**Computed maximum zone-centre phonon frequency without LO shift, density and Poisson's ratio for crystals of space group P4/mmm that contain palladium**

The table lists the maximum zone-centre phonon frequency without LO shift, density and Poisson's ratio of 13 crystals of space group P4/mmm that contain palladium, all calculated with PBEsol in the unnamed plane-wave code.

\begin{tabular}{lrrr}
\hline
crystal & max. phonon at Γ, no LO shift (cm⁻¹) & density (g/cm³) & Poisson's ratio \\
\hline
La2CuPd & 112.3 & 8.0 & 0.398 \\
AuPdSn4 & 154.3 & 9.2 & 0.452 \\
Y3Zn2Pd & 175.4 & 6.5 & 0.289 \\
InAuPd2 & 186.8 & 13.4 & 0.337 \\
In4CoPd & 195.7 & 8.6 & 0.345 \\
CuPd2Sn & 209.4 & 10.9 & 0.355 \\
FePdPt2 & 220.7 & 16.1 & 0.334 \\
CaPd5Se & 237.1 & 9.3 & 0.348 \\
ZnNiPd2 & 241.7 & 10.7 & 0.381 \\
Pd2SiGe & 303.3 & 9.0 & 0.460 \\
Mn4Co3Pd & 316.6 & 8.7 & 0.287 \\
Pd4SiGe & 368.4 & 9.3 & 0.371 \\
PdRuSi2 & 405.6 & 8.4 & 0.378 \\
\hline
\end{tabular}

In this set, the Poisson's ratio does not follow the density in any recognizable way. The density hardly separates AuPdSn4 from CaPd5Se, at 9.2 g/cm³ and 9.3 g/cm³, while the Poisson's ratio does, at 0.452 and 0.348. A mean Poisson's ratio of 0.403 characterizes the 3 crystals that contain silicon, while the remaining crystals average 0.353.